### Calculated net spin moment per atom and mean nearest-neighbour distance of crystals of space group I4/m

The net spin moment per atom and mean nearest-neighbour distance given here for 6 crystals of space group I4/m come from HSE06 calculations in the unnamed plane-wave code. Such calculations leave open whether all of these crystals can be made, and some have never existed beyond paper.

| crystal | net moment per atom (μB) | mean nearest-neighbour distance (Å) |
|---|---|---|
| Mg4VO5 | 0.3 | 2.09 |
| Sr2CaRuO6 | 0.2 | 2.07 |
| CrPd4 | 0.7 | 2.70 |
| Ca2LiRuO6 | 0.1 | 1.98 |
| Sr2LiRuO6 | 0.1 | 2.02 |
| CrPt4 | 0.6 | 2.72 |

A larger net spin moment per atom tends to go with a larger mean nearest-neighbour distance. CrPd4 and CrPt4 run against the tendency. CrPd4 has the larger net spin moment per atom, 0.7 μB against 0.6 μB, yet the smaller mean nearest-neighbour distance, 2.70 Å against 2.72 Å. Crystals that contain ruthenium (3 in the table) average 0.1 μB in net spin moment per atom, the remaining ones 0.5 μB.